The table holds calculated density, mean nearest-neighbour distance and band gap. It covers 15 crystals with the rutile structure. The calculations used r2SCAN+D3(BJ) in the unnamed code. Mean atomic mass comes from the chemical formula alone, not from the calculations.

| crystal | density (g/cm³) | mean nearest-neighbour distance (Å) | mean atomic mass (u) | band gap (eV) |
|---|---|---|---|---|
| MgF2 | 3.2 | 1.9719 | 20.77 | 8.14 |
| CO2 | 1.7 | 1.1600 | 14.67 | 7.29 |
| SiO2 | 4.3 | 1.7574 | 20.03 | 6.64 |
| HfO2 | 9.3 | 2.0821 | 70.16 | 4.54 |
| CS2 | 1.6 | 1.5507 | 25.38 | 3.16 |
| GeO2 | 6.3 | 1.8746 | 34.88 | 2.60 |
| Se2C | 3.1 | 1.6897 | 56.65 | 2.49 |
| TiO2 | 4.3 | 1.9447 | 26.62 | 2.23 |
| SnO2 | 6.9 | 2.0528 | 50.24 | 1.84 |
| VS2 | 3.7 | 2.2829 | 38.35 | 0.00 |
| RuO2 | 7.1 | 1.9302 | 44.36 | 0.00 |
| GeS2 | 3.9 | 2.3296 | 45.58 | 0.00 |
| RuS2 | 5.3 | 2.3091 | 55.06 | 0.00 |
| IrO2 | 11.8 | 1.9538 | 74.74 | 0.00 |
| RuSe2 | 7.2 | 2.4320 | 86.34 | 0.00 |

The density and the mean atomic mass tend to rise together. A higher density usually comes with a higher mean atomic mass. An exception: GeO2 has a higher density than Se2C (6.3 g/cm³ against 3.1 g/cm³). Its mean atomic mass is lower all the same (34.88 u against 56.65 u). The atoms of Se2C are heavier on average, yet Se2C is less dense than GeO2. The reason is volume. The volume per atom is 30.7 Å³ for Se2C and 9.2 Å³ for GeO2. Density is mean atomic mass over volume per atom, so the larger volume decides it.